We calculated the change in volume per atom and distance to the site's neighbours of 17 point defects in crystals that contain indium with MACE-MPA-0, using MACE, and the results are listed below.

```
crystal      crystal structure                                                                 defect  change in volume (%)  mean distance to neighbours (Å)
Al2In2Sb3P                Pmm2                                                               12.5% Sn                  0.05                            2.830
InAlSb2                   P3m1                                             Sn-doped, cell of 36 atoms                  0.27                            2.760
In2SbAs                  P-4m2                          25% Ge, +2% biaxial strain in the (001) plane                 -0.04                            2.682
SrIn2As2              P6_3/mmc                                             Si-doped, cell of 30 atoms                 -0.38                            2.651
In3SbAsP                  P3m1                                                                  25% S                 -0.30                            2.642
AlInAsP                    R3m     Si-doped, +3% biaxial strain in the (0001) plane, cell of 28 atoms                  0.53                            2.546
Al3Ga2InAs6                 Cm                                             Ge-doped, cell of 24 atoms                 -0.04                            2.535
AlGa3In2As6               P3m1                                                               16.7% Si                 -0.25                            2.482
AlIn4As2P3                 R3m                                                               6.25% Zn                 -1.18                            2.468
Ga2InAs3                    Cm  Si-doped, +0.8% biaxial strain in the (10-10) plane, cell of 24 atoms                 -0.39                            2.458
Al5In2P7                   R3m                                             Si-doped, cell of 42 atoms                 -0.46                            2.327
Al2InN3                 Cmc2_1                                             Hg-doped, cell of 36 atoms                  0.07                            2.304
TaInO4                    Cmmm      Sn-doped, +2% biaxial strain in the (100) plane, cell of 24 atoms                 -0.14                            2.163
InCuO2                    R-3m                                              S-doped, cell of 28 atoms                  3.25                            2.048
ScInCu2O4                P-3m1                                                                 25% Zn                  0.68                            1.930
GaInO3                P6_3/mmc                                              N-doped, cell of 30 atoms                  0.30                            1.922
Ga3InN4                   P3m1                                             Si-doped, cell of 32 atoms                 -0.99                            1.829
```

The largest change in volume per atom in the table belongs to S-doped InCuO2 (3.25 %). The smallest change in volume per atom belongs to AlIn4As2P3 with 6.25% Zn (-1.18 %). Knowing the distance to the site's neighbours of one of these crystals tells you little about its change in volume per atom. Taking only the 4 crystals that contain oxygen, the mean change in volume per atom comes to 1.02 %. The rest of the table gives -0.24 %.